Calculated distance to the site's neighbours and maximum gap near the Fermi level of point defects in crystals that contain zinc

We start from a table of 18 point defects in crystals that contain zinc. For each one it gives the distance to the site's neighbours and maximum gap near the Fermi level, as calculated with r2SCAN in VASP 6.6.1.

| crystal | crystal structure | defect | mean distance to neighbours (Å) | max. gap near the Fermi level (eV) |
|---|---|---|---|---|
| CaZn3O4 | R3m | 25% F | 2.17 | 0.8 |
| ZnCdO2 | P3m1 | 25% Mg | 2.01 | 0.6 |
| ZnO | zinc blende | 12.5% N | 1.93 | 1.0 |
| ZnSiO3 | R-3 | B-doped, cell of 40 atoms | 2.05 | 4.0 |
| ZnCd3Se2S2 | P3m1 | I-doped, cell of 32 atoms | 2.98 | 1.0 |
| Zn5HgSe6 | Pm | 16.7% Cl | 2.86 | 0.4 |
| Zn2TeSe | P3m1 | 12.5% Al | 2.58 | 1.2 |
| ZnHgSeS | Pmm2 | Cu-doped, cell of 32 atoms | 2.36 | 0.5 |
| MgZnO2 | Cm | Mn-doped, cell of 36 atoms | 2.04 | 1.1 |
| MgZn3O4 | P3m1 | Y-doped, cell of 32 atoms | 2.13 | 1.5 |
| ZnS | zinc blende | 25% Br | 2.91 | 0.6 |
| Rb2ZnNiCl6 | P-3m1 | Cs-doped, cell of 30 atoms | 3.62 | 2.5 |
| MgZn4O5 | I-4m2 | 12.5% Al | 1.79 | 1.5 |
| MgZn4S5 | R3m | 6.67% P | 2.44 | 1.7 |
| MgZn2O3 | P3m1 | La-doped, cell of 36 atoms | 2.30 | 1.4 |
| Na2Zn2O3 | P4_32_12 | N-doped, cell of 28 atoms | 1.91 | 1.2 |
| ZnCdSeS | P3m1 | Te-doped, cell of 36 atoms | 2.69 | 1.2 |
| ZnF2 | rutile | Au-doped, cell of 24 atoms | 2.25 | 1.1 |

The maximum gap near the Fermi level ranges from 0.4 eV for Zn5HgSe6 with 16.7% Cl up to 4.0 eV for B-doped ZnSiO3. Knowing the distance to the site's neighbours of a crystal here tells us little about its maximum gap near the Fermi level.